Calculated maximum gap near the Fermi level and distance to the site's neighbours for point defects in crystals that contain silicon

The table lists the maximum gap near the Fermi level and distance to the site's neighbours of 6 point defects in crystals that contain silicon, calculated with r2SCAN in the unnamed plane-wave code.

```
crystal,crystal structure,defect,max. gap near the Fermi level (eV),mean distance to neighbours (Å)
AlSiP3,Pnma,"As-doped, cell of 40 atoms",0.5,2.351
CdSiP2,I-42d,25% Ga,0.9,2.428
Cd2Si2As3P,C2,"Ag-doped, cell of 32 atoms",1.3,2.566
InCuSiSe4,I-4,"B-doped, cell of 35 atoms",1.5,2.078
Si4GeC5,R3m,"B-doped, cell of 40 atoms",2.3,1.783
MgSiO3,C2/c,12.5% Sb,2.6,1.980
```

Crystals with a larger maximum gap near the Fermi level mostly showed a smaller distance to the site's neighbours. One deviation concerned Ag-doped Cd2Si2As3P and As-doped AlSiP3. Although Ag-doped Cd2Si2As3P had the larger maximum gap near the Fermi level, with 1.3 eV against 0.5 eV, its distance to the site's neighbours (2.566 Å) was larger than that of As-doped AlSiP3 (2.351 Å). The 3 crystals that contain phosphorus had a mean maximum gap near the Fermi level of 0.9 eV, compared with 2.1 eV for the others. The calculations placed MgSiO3 with 12.5% Sb at the top of the range in maximum gap near the Fermi level, with 2.6 eV, and As-doped AlSiP3 at the bottom, with 0.5 eV.